**Calculated values of lattice parameter a and density for crystals of space group P4/nmm that contain germanium**

We calculate the lattice parameter a and density of 11 crystals of space group P4/nmm that contain germanium with r2SCAN in VASP, and the table below gives the results.

\begin{tabular}{lrr}
\hline
crystal & a (Å) & density (g/cm³) \\
\hline
LiBe2Ge2 & 3.750 & 3.94 \\
ZrCuGe2 & 3.787 & 7.56 \\
ZrNiGe2 & 3.797 & 7.59 \\
CoSiGe & 3.831 & 6.55 \\
NaBe2Ge2 & 3.868 & 4.03 \\
NiSiGe & 3.900 & 6.25 \\
AlFe2Co4Ge & 4.012 & 8.11 \\
Mg2Ge & 4.188 & 3.32 \\
LaAlGe & 4.297 & 5.74 \\
ThPt2Ge2 & 4.386 & 13.37 \\
Mg4SiGe & 4.485 & 2.58 \\
\hline
\end{tabular}

For these crystals, the lattice parameter a tells us little about the density: the two show no clear relation. Of all entries, Mg4SiGe shows the largest lattice parameter a (4.485 Å) and LiBe2Ge2 the smallest lattice parameter a (3.750 Å).